# Calculated maximum shift of a host atom, defect formation energy and outward shift of the neighbours for point defects in crystals that contain antimony

Below you'll find the maximum shift of a host atom, defect formation energy and outward shift of the neighbours of 19 point defects in crystals that contain antimony. Everything was calculated in MACE 0.3.16 at the MACE-MPA-0 level.

\begin{tabular}{lrrrrr}
\hline
crystal & crystal structure & defect & max. shift of a host atom (Å) & defect formation energy (eV) & mean outward shift of neighbours (Å) \\
\hline
AlGaSbAs & Pmm2 & Al vacancy, cell of 31 atoms & 0.404 & 1.75 & -0.258 \\
SrMg2Sb2 & P-3m1 & Sb-on-Mg antisite, cell of 30 atoms & 0.147 & 1.95 & 0.124 \\
Li3Sb & P6\_3/mmc & Li-on-Sb antisite, cell of 24 atoms & 0.133 & 4.27 & 0.060 \\
In2SbAs & R-3m & As-on-Sb antisite, cell of 28 atoms & 0.163 & -0.04 & -0.159 \\
Na6BiSb & P-6m2 & Na vacancy (next to 1 Bi, 7 Na and 3 Sb), cell of 23 atoms & 0.290 & 0.65 & -0.102 \\
Al2SbAs & P3m1 & Al-on-As antisite (site 2 of 3), cell of 48 atoms & 0.070 & 2.22 & 0.061 \\
Al4GaSb5 & Imm2 & Ga-on-Al antisite (site 1 of 2), cell of 30 atoms & 0.007 & 0.01 & -0.002 \\
CdSb2O6 & P-31m & O vacancy, cell of 26 atoms & 0.155 & 4.03 & -0.028 \\
AlGaIn2Sb4 & R3m & In vacancy (site 1 of 2), cell of 31 atoms & 0.374 & 1.35 & -0.356 \\
AlGaInSb3 & P3m1 & Al vacancy, cell of 23 atoms & 2.084 & 1.70 & -0.511 \\
Ga3Sb2P & P3m1 & P-on-Ga antisite (site 1 of 6), cell of 36 atoms & 0.061 & 1.22 & -0.038 \\
Ga3In2Sb2P3 & R3m & P vacancy (next to 4 Ga), cell of 29 atoms & 1.757 & 1.62 & -0.457 \\
Al4SbAs2P & R3m & As vacancy (site 1 of 2), cell of 31 atoms & 0.447 & 3.26 & -0.402 \\
RuSb2 & Pnnm & Sb vacancy, −2.4\% biaxial strain in the (001) plane, cell of 23 atoms & 0.138 & 3.06 & 0.105 \\
Ga2InBi2Sb & P3m1 & Sb vacancy, cell of 23 atoms & 1.375 & 1.37 & -0.661 \\
In3SbP2 & I-4m2 & Sb-on-P antisite, cell of 30 atoms & 0.230 & 0.29 & 0.203 \\
BiSbTe3 & – & Te-on-Bi antisite, sheet, cell of 20 atoms & 0.104 & 1.11 & -0.086 \\
GeSb2Te3Se & – & Te-on-Se antisite, sheet, cell of 28 atoms & 0.115 & 0.19 & 0.073 \\
Al3Sb2As & P-4m2 & Sb vacancy (site 3 of 3), cell of 23 atoms & 1.056 & 2.98 & -0.292 \\
\hline
\end{tabular}

Outward shift of the neighbours and maximum shift of a host atom mostly pull in opposite directions in this table. The Sb-on-P antisite in In3SbP2 and the P-on-Ga antisite in Ga3Sb2P don't follow the trend. The outward shift of the neighbours of the Sb-on-P antisite in In3SbP2 is 0.203 Å, that of the P-on-Ga antisite in Ga3Sb2P -0.038 Å, yet the Sb-on-P antisite in In3SbP2 has the larger maximum shift of a host atom: 0.230 Å against 0.061 Å. Likewise, for the Sb-on-Mg antisite in SrMg2Sb2 and the Ga-on-Al antisite in Al4GaSb5 the outward shift of the neighbours is larger for the Sb-on-Mg antisite in SrMg2Sb2 (0.124 Å vs. -0.002 Å), while the maximum shift of a host atom of the Sb-on-Mg antisite in SrMg2Sb2 is larger, 0.147 Å against 0.007 Å. These are neutral defects, and any atom added or removed is exchanged with its pure element.